### Calculated mean nearest-neighbour distance, formation energy and band gap of crystals that contain caesium

All values in the table were calculated with PBE using VASP. They cover the mean nearest-neighbour distance, formation energy and band gap of 20 crystals that contain caesium.

| crystal | structure | mean nearest-neighbour distance (Å) | formation energy (eV/atom) | band gap (eV) |
|---|---|---|---|---|
| CsC8 | Fddd | 1.6496 | -0.1718 | 0.000 |
| CsInSn2O6 | P4/mmm | 2.2069 | -1.2738 | 0.000 |
| Cs2BiAsO4 | C2 | 2.2228 | -1.3933 | 2.301 |
| Cs2CdClF3 | Immm | 2.5078 | -2.2405 | 3.554 |
| CsW2S6 | Fd-3m | 2.5444 | -0.4356 | 0.000 |
| Cs2CdCl3F | I4mm | 2.6806 | -1.8390 | 3.284 |
| Cs4BiSbCl12 | P-3m1 | 2.7774 | -1.4206 | 0.282 |
| Cs4VInP4 | I222 | 2.7929 | -0.4386 | 0.234 |
| CsPbIF2 | Pmmm | 2.8518 | -2.0520 | 2.940 |
| CsCuBr3 | P6_3/mmc | 2.8584 | -0.9783 | 0.000 |
| CsLiBr2 | P4/nmm | 2.8700 | -1.7557 | 4.130 |
| CsInTeSe | Fmmm | 2.9801 | -0.8157 | 1.460 |
| CsPbCl3 | Pnma | 3.0004 | -1.5574 | 3.324 |
| Cs2LiAlI6 | P4/mmm | 3.0536 | -1.1684 | 0.169 |
| Cs2HgPbBr6 | P4/mmm | 3.0898 | -1.2316 | 0.000 |
| Cs2SnPbBr6 | P4/mmm | 3.2093 | -1.3524 | 1.096 |
| CsSrI2Cl | P4/mmm | 3.3035 | -1.9509 | 3.857 |
| CsBa2AsCl2 | P-6m2 | 3.3821 | -1.7151 | 1.052 |
| CsK3I2Br2 | I4/mmm | 3.4771 | -1.6862 | 3.791 |
| Cs5RbBr6 | P2/m | 3.7460 | -1.8255 | 4.167 |

CsC8 has the highest formation energy in the table (-0.1718 eV/atom), and Cs2CdClF3 has the lowest formation energy (-2.2405 eV/atom). A larger band gap mostly goes with a lower formation energy. The trend does not hold for Cs4VInP4 compared with CsInSn2O6. With a band gap of 0.234 eV against 0.000 eV, Cs4VInP4 still has the higher formation energy, -0.4386 eV/atom against -1.2738 eV/atom. Splitting the table into the 3 crystals that contain fluorine and the rest gives mean formation energies of -2.0438 eV/atom and -1.2453 eV/atom.